Computed band gaps across crystals of three elements

This table collects 12 crystals of three elements. Their band gaps were calculated with GPAW at the revPBE level. The geometries going into these calculations come from a prior relaxation with PBEsol. The mean atomic mass is not a calculated result. It follows directly from the formula.

| crystal | band gap (eV) | mean atomic mass (u) |
|---|---|---|
| HfTiAg (I4mm) | 0.00 | 111.41 |
| Cd2TeSe (R3m) | 0.37 | 107.85 |
| GaAlSb2 (R-3m) | 0.00 | 85.06 |
| In2AsP (P3m1) | 0.27 | 83.88 |
| MnZnAs (P4/nmm) | 0.00 | 65.08 |
| La4H3N3 (P2/m) | 1.24 | 60.07 |
| NaSnP (P4/nmm) | 0.00 | 57.56 |
| AlIn3N4 (Pm) | 0.44 | 53.43 |
| GaInN2 (R-3m) | 0.69 | 53.14 |
| HfTiO4 (P2/c) | 2.95 | 48.39 |
| NbVO5 (P2/m) | 0.97 | 31.98 |
| Mg3ZnO4 (Cmmm) | 3.49 | 25.29 |

As a rule of thumb for this set, the higher the mean atomic mass, the smaller the band gap, with some exceptions. The trend does not hold for Cd2TeSe and NaSnP. Cd2TeSe has a higher mean atomic mass than NaSnP (107.85 u and 57.56 u). Its band gap of 0.37 eV is still larger than the 0.00 eV of NaSnP. If you split the table, the 3 crystals that contain oxygen come to a mean band gap of 2.47 eV, compared with 0.33 eV for the rest.

As is usual for revPBE, the calculated band gaps are likely somewhat smaller than measured ones.